This page collects calculated values of maximum atomic spin moment and density of states near the Fermi level for 6 point defects in crystals that contain vanadium. All calculations were carried out in SIESTA 5.4.2 with LDA. The crystal structures used here had previously been relaxed with PBEsol.

| crystal | crystal structure | defect | max. spin moment of an atom (μB) | DOS within 0.4 eV of the Fermi level (states/eV per atom) |
|---|---|---|---|---|
| VMnO4 | Cmmm | Mn vacancy, cell of 23 atoms | 2.5 | 0.27 |
| Mg2VO4 | spinel | Cr-doped, cell of 28 atoms | 2.0 | 0.36 |
| VClO | – | V vacancy, sheet, cell of 23 atoms | 1.6 | 0.70 |
| VWN2 | P-6m2 | 16.7% Co | 0.8 | 0.44 |
| NbVIr2O8 | Pmmm | Cl-doped, cell of 24 atoms | 0.7 | 0.45 |
| VSe2 | – | Sb-doped, sheet, cell of 36 atoms | 0.6 | 0.64 |

Crystals with a larger maximum atomic spin moment tend to have a lower density of states near the Fermi level, although the trend is not without exceptions. A case that does not fit is the comparison of the V vacancy in VClO (maximum atomic spin moment 1.6 μB, density of states near the Fermi level 0.70 states/eV per atom) with Cl-doped NbVIr2O8 (maximum atomic spin moment 0.7 μB, density of states near the Fermi level 0.45 states/eV per atom), where the larger maximum atomic spin moment is accompanied by a higher density of states near the Fermi level. Among the crystals listed, the Mn vacancy in VMnO4 has the largest maximum atomic spin moment, at 2.5 μB, while Sb-doped VSe2 has the smallest, at 0.6 μB.